### Survey of crystals of space group I-4m2 that contain bromine with respect to lattice parameter c, formation energy and density

The following table contains 8 crystals of space group I-4m2 that contain bromine. For each, the lattice parameter c, formation energy and density were computed with PET-OMAD-S in UPET 0.3.1.

\begin{tabular}{lrrr}
\hline
crystal & c (Å) & formation energy (eV/atom) & density (g/cm³) \\
\hline
CsRbSnI4Br2 & 11.11 & -1.15 & 4.66 \\
Mg4SbBr2N & 11.95 & -0.73 & 3.93 \\
CsKAgBiI4Br2 & 11.15 & -1.03 & 4.86 \\
AlSnBrN2 & 11.34 & -0.23 & 5.42 \\
Zn4SbBr2N & 12.00 & -0.02 & 6.08 \\
CsRbSnI2Br4 & 10.89 & -1.26 & 4.52 \\
Ca4SbBr2N & 12.28 & -1.35 & 3.68 \\
CsKAgBiI2Br4 & 11.86 & -1.11 & 4.75 \\
\hline
\end{tabular}

A higher density mostly goes together with a higher formation energy in this table. The tendency does not hold for CsRbSnI4Br2 and Mg4SbBr2N: with 4.66 g/cm³ the density of CsRbSnI4Br2 is higher than the 3.93 g/cm³ of Mg4SbBr2N, while the formation energy of CsRbSnI4Br2, -1.15 eV/atom, is lower than that of Mg4SbBr2N, -0.73 eV/atom. The highest density in the table belongs to Zn4SbBr2N (6.08 g/cm³), the lowest to Ca4SbBr2N (3.68 g/cm³).